### Birefringence, electronic permittivity and longitudinal speed of sound across crystals of space group R-3c

For 7 crystals of space group R-3c, I give the birefringence, electronic permittivity and longitudinal speed of sound below. These are calculated values, obtained with PBEsol as implemented in the unnamed plane-wave code. The mean atomic mass needs no calculation. It is fixed by the formula.

| crystal | birefringence, extraordinary less ordinary index | mean atomic mass (u) | electronic relative permittivity | longitudinal speed of sound (km/s) |
|---|---|---|---|---|
| MgCO3 | -0.193 | 16.86 | 2.8 | 8.13 |
| Al2O3 | -0.011 | 20.39 | 3.3 | 10.62 |
| ScGaO3 | -0.132 | 32.54 | 5.0 | 7.30 |
| Ga2O3 | -0.031 | 37.49 | 4.4 | 7.36 |
| Y2O3 | -0.057 | 45.16 | 4.2 | 6.66 |
| TaAgO3 | 0.003 | 67.36 | 6.9 | 5.60 |
| Lu2O3 | -0.065 | 79.59 | 4.3 | 5.13 |

I see a tendency for a higher longitudinal speed of sound to go with a lower mean atomic mass. It is not without exceptions. Compare Al2O3 with MgCO3: Al2O3 has the higher longitudinal speed of sound (10.62 km/s versus 8.13 km/s), but a mean atomic mass (20.39 u) that is higher than that of MgCO3 (16.86 u). Al2O3 has the highest longitudinal speed of sound here (10.62 km/s), while Lu2O3 has the lowest (5.13 km/s).